Minimum optical phonon frequency, maximum zone-centre phonon frequency without LO shift and density of crystals that contain hydrogen from calculation

This table holds calculated values, not measured ones: the minimum optical phonon frequency, maximum zone-centre phonon frequency without LO shift and density of 9 crystals that contain hydrogen, obtained with PBEsol in SIESTA 5.4.2.

| crystal | structure | min. optical phonon at Γ (cm⁻¹) | max. phonon at Γ, no LO shift (cm⁻¹) | density (g/cm³) |
|---|---|---|---|---|
| BaYSiH | P-6m2 | 76.6 | 829.37 | 4.401 |
| Na4LiH5 | I4/mmm | -157.8 | 1097.51 | 1.351 |
| Ca2CdH6 | I4/mmm | -273.5 | 1376.24 | 3.352 |
| ScNbH2 | Pmmm | 146.7 | 1452.22 | 5.134 |
| GaH2F | P4/mmm | 83.2 | 1713.01 | 3.237 |
| AlTlH4 | I4/mcm | -653.9 | 1755.51 | 5.645 |
| TiCrH | Amm2 | 176.3 | 1810.73 | 5.697 |
| NaHF2 | R-3m | 158.3 | 1815.65 | 2.132 |
| BaSiBH | P3m1 | 178.9 | 1955.24 | 4.745 |

The highest minimum optical phonon frequency in the table belongs to BaSiBH, at 178.9 cm⁻¹, and the lowest to AlTlH4, at -653.9 cm⁻¹. On the whole, the minimum optical phonon frequency is higher where the maximum zone-centre phonon frequency without LO shift is higher, though not in every case. The tendency does not hold for AlTlH4 and BaYSiH. The maximum zone-centre phonon frequency without LO shift of AlTlH4 is 1755.51 cm⁻¹ and that of BaYSiH is 829.37 cm⁻¹, but the minimum optical phonon frequency of AlTlH4, -653.9 cm⁻¹, is lower than the 76.6 cm⁻¹ of BaYSiH.

In the table below I list a negative frequency wherever the calculation gave an imaginary one. An imaginary frequency means that the structure is not stable in this form.